## Calculated lattice thermal conductivity at 300 K and effective electron mass of crystals that contain phosphorus

I ran PBEsol calculations in VASP for 7 crystals that contain phosphorus, and the table below gives the lattice thermal conductivity at 300 K and effective electron mass that came out of them.

| crystal | lattice thermal conductivity at 300 K (W/(m K)) | electron mass (mₑ) |
|---|---|---|
| B3SbAsP (P3m1) | 160 | 0.31 |
| Al3As2P (P3m1) | 48 | 0.32 |
| AlGa2P2N (Imm2) | 27 | 0.11 |
| Ga4SbAsP2 (Pmm2) | 22 | 0.06 |
| Mg3P2 (P-3m1) | 3 | 0.33 |
| Ca2PBr (R-3m) | 2 | 0.44 |
| K4BeP2 (R-3m) | 1 | 0.30 |

The largest effective electron mass belongs to Ca2PBr and the smallest effective electron mass belongs to Ga4SbAsP2, with values of 0.44 mₑ and 0.06 mₑ. As far as this table goes, the lattice thermal conductivity at 300 K shows no clear dependence on the effective electron mass.

Calculations of this kind don't show whether all of these crystals can actually be made, and some of them exist only on paper.